Poisson's ratio and maximum zone-centre phonon frequency without LO shift of 8 crystals of space group R-3m, from SevenNet-0+D3(BJ) calculations in SevenNet.

```
crystal     Poisson's ratio  max. phonon at Γ, no LO shift (cm⁻¹)
Sb2Te3               0.3713                                   168
BiSbTeSe2            0.3549                                   174
KNa4AgSb2            0.3911                                   204
KNa4LiSb2            0.3151                                   387
Y6ScInN8             0.2783                                   566
ScGa6InN8            0.3190                                   656
Cs2CdTe2O6           0.3286                                   733
ScAl6InN8            0.2434                                   778
```

Crystals with a higher Poisson's ratio mostly have a lower maximum zone-centre phonon frequency without LO shift. Against the trend, Cs2CdTe2O6 has a higher Poisson's ratio than KNa4LiSb2, 0.3286 against 0.3151, while its maximum zone-centre phonon frequency without LO shift of 733 cm⁻¹ is higher than the 387 cm⁻¹ of KNa4LiSb2. 4 crystals contain antimony. Their mean maximum zone-centre phonon frequency without LO shift is 233 cm⁻¹, that of the others 683 cm⁻¹. KNa4LiSb2 and ScGa6InN8 have nearly the same Poisson's ratio (0.3151, 0.3190) but clearly different maximum zone-centre phonon frequency without LO shift (387 cm⁻¹, 656 cm⁻¹). Of all entries, ScAl6InN8 has the highest maximum zone-centre phonon frequency without LO shift and Sb2Te3 the lowest maximum zone-centre phonon frequency without LO shift, with 778 cm⁻¹ and 168 cm⁻¹.

These calculations do not show whether all of these crystals can be made. Some exist only on paper.